The table lists the formation energy, bulk modulus and volume per atom of 13 crystals that contain tin, calculated with PBE in VASP 6.6.1. The mean atomic mass required no calculation. It was determined from the formula of each crystal.

```
crystal       structure  formation energy (eV/atom)  bulk modulus (GPa)  mean atomic mass (u)  volume per atom (Å³)
HfSnTe2Se2           C2                      -0.450                   8                118.39                38.396
SnSe2             Fd-3m                      -0.330                  30                 92.22                28.178
SrSn3        Cu3Au type                      -0.387                  40                110.94                29.052
InSn3            I4/mmm                       0.038                  44                117.74                27.869
Mg6SiSn2           Immm                      -0.166                  45                 45.70                24.607
GeSn        zinc blende                       0.027                  46                 95.67                29.998
GeSn          NiAs type                       0.190                  47                 95.67                25.159
MgSn2Se2S         P-3m1                      -0.658                  54                 75.29                24.786
SiSn        zinc blende                       0.162                  55                 73.40                28.108
Si4GeSn3          Pm-3m                       0.398                  70                 67.64                21.552
SnP           rock salt                      -0.016                  75                 74.84                21.838
Cd2Sn3O8           C2/m                      -1.458                 103                 54.53                14.295
Ba2SnPbO6         Fm-3m                      -1.915                 114                 69.66                15.499
```

- Of all entries, the bulk modulus of Ba2SnPbO6 was highest (114 GPa), and that of HfSnTe2Se2 was lowest (8 GPa).
- Crystals with a larger volume per atom mostly had a lower bulk modulus.
- SiSn and Mg6SiSn2 did not follow this tendency. SiSn had the larger volume per atom of the two (28.108 Å³ against 24.607 Å³), but its bulk modulus of 55 GPa was higher than the 45 GPa of Mg6SiSn2.
- The comparison of GeSn (zinc blende) with SnSe2 gave another exception. GeSn (zinc blende) had the larger volume per atom, at 29.998 Å³ against 28.178 Å³, and yet its bulk modulus was higher, at 46 GPa against 30 GPa.
- Averaged over the 3 crystals that contain selenium, the bulk modulus was 31 GPa. For the remaining crystals the mean was 64 GPa.